This page collects the density of states near the Fermi level, maximum shift of a host atom and defect formation energy of 9 point defects in crystals that contain hafnium, as calculated with PBE+D3(BJ) in VASP.

```
crystal      crystal structure                                      defect  DOS within 0.4 eV of the Fermi level (states/eV per atom)  max. shift of a host atom (Å)  defect formation energy (eV)
Hf2Te2SeS                 P3m1            H interstitial, cell of 25 atoms                                                        0.2                          0.147                         0.768
HfTe2                CdI2 type            H interstitial, cell of 28 atoms                                                        0.3                          0.295                         0.388
Hf4Te3Se3S2               P3m1  Te vacancy (site 3 of 3), cell of 35 atoms                                                        0.3                          0.347                         2.680
ZrHfTe2Se2                P2/m                Hf vacancy, cell of 23 atoms                                                        0.3                          0.351                         4.974
HfTiTe2Se2                P3m1         Hf-on-Ti antisite, cell of 24 atoms                                                        0.3                          0.082                        -0.455
HfTaSe4                  P-6m2                Hf vacancy, cell of 23 atoms                                                        0.4                          1.833                         4.752
HfTiSe4                  P-3m1           Hf interstitial, cell of 25 atoms                                                        0.4                          0.159                        -1.819
Hf2TeSe2S                 P3m1          Se-on-S antisite, cell of 24 atoms                                                        0.5                          0.054                         0.457
HfTeS                    P-6m2          Te-on-S antisite, cell of 24 atoms                                                        0.6                          0.162                         1.198
```

- Of all the entries, the Hf vacancy in ZrHfTe2Se2 comes out with the highest defect formation energy (4.974 eV) and the Hf interstitial in HfTiSe4 with the lowest defect formation energy (-1.819 eV).
- The maximum shift of a host atom and the defect formation energy go roughly together in this table, in that a larger maximum shift of a host atom usually comes with a higher defect formation energy.
- One exception is the Hf interstitial in HfTiSe4 against the Se-on-S antisite in Hf2TeSe2S: the Hf interstitial in HfTiSe4 has the larger maximum shift of a host atom (0.159 Å against 0.054 Å), yet its defect formation energy is lower, at -1.819 eV compared with 0.457 eV.
- The Hf interstitial in HfTiSe4 and the Te-on-S antisite in HfTeS have almost the same maximum shift of a host atom (0.159 Å and 0.162 Å), but their defect formation energy differs clearly: -1.819 eV against 1.198 eV.